### Ionisation energy, electron affinity and band gap for a set of sheets that contain tin

The calculations used HSEsol in VASP and cover 7 sheets that contain tin. For each, the table gives the ionisation energy, electron affinity and band gap. The crystal structures had been relaxed beforehand with a different method, PBE+D3(BJ).

| crystal | form | ionisation energy (eV) | electron affinity (eV) | band gap (eV) |
|---|---|---|---|---|
| SnSeS | 2 layers | 6.556 | 5.1 | 1.448 |
| SnSe2 | 5 layers | 6.399 | 5.3 | 1.096 |
| GeSn3Se8 | 2 layers | 6.404 | 5.5 | 0.855 |
| SnS2 | parallel, S over a deeper S | 7.345 | 5.1 | 2.261 |
| SnO2 | parallel, O over O | 9.596 | 5.7 | 3.863 |
| ZrSnS4 | single layer | 7.193 | 6.2 | 1.012 |
| GeSnSe4 | 2 layers | 6.292 | 5.6 | 0.684 |

The largest band gap in the table belongs to SnO2, at 3.863 eV, and the smallest band gap to GeSnSe4, at 0.684 eV. A larger band gap generally goes with a higher ionisation energy, although not in every case. SnSeS and ZrSnS4 run against this tendency. SnSeS has the larger band gap of the two (1.448 eV against 1.012 eV), yet its ionisation energy is lower (6.556 eV against 7.193 eV).